Calculated values: maximum atomic spin moment and band gap on the k-point mesh of crystals of four elements

For 11 crystals of four elements, the table gives the maximum atomic spin moment and band gap on the k-point mesh as calculated with PBE+U in VASP 6.6.1. Zero stands for any gap under 0.1 eV. The column of mean atomic mass comes from the formula, not from the calculations.

\begin{tabular}{lrrr}
\hline
crystal & max. spin moment of an atom (μB) & gap on the k-point mesh (eV) & mean atomic mass (u) \\
\hline
MnHg2As2O9 (I4cm) & 2.82 & 0.1 & 53.57 \\
CsNi2As6O18 (Cm) & 1.71 & 0.0 & 36.59 \\
Cs4Rb2Mn2O5 (C2/m) & 4.42 & 0.8 & 68.65 \\
Ba3LuV4O12 (R-3m) & 1.79 & 1.2 & 49.14 \\
LiMnCuF4 (Imma) & 4.67 & 1.3 & 28.77 \\
CaLiVF6 (P-31c) & 1.89 & 2.6 & 23.55 \\
Ba5Co2BiO10 (Cm) & 2.89 & 0.1 & 65.19 \\
Ca4Fe8NiO17 (P1) & 4.28 & 1.2 & 31.26 \\
VIn6Ge2O9 (I4/mmm) & 2.59 & 0.0 & 57.17 \\
VMnFeO4 (C2/c) & 3.90 & 0.9 & 32.25 \\
CaEu2Al3Si3 (P6\_3/mmc) & 6.72 & 0.0 & 56.58 \\
\hline
\end{tabular}

No clear relation between mean atomic mass and maximum atomic spin moment appears in these data.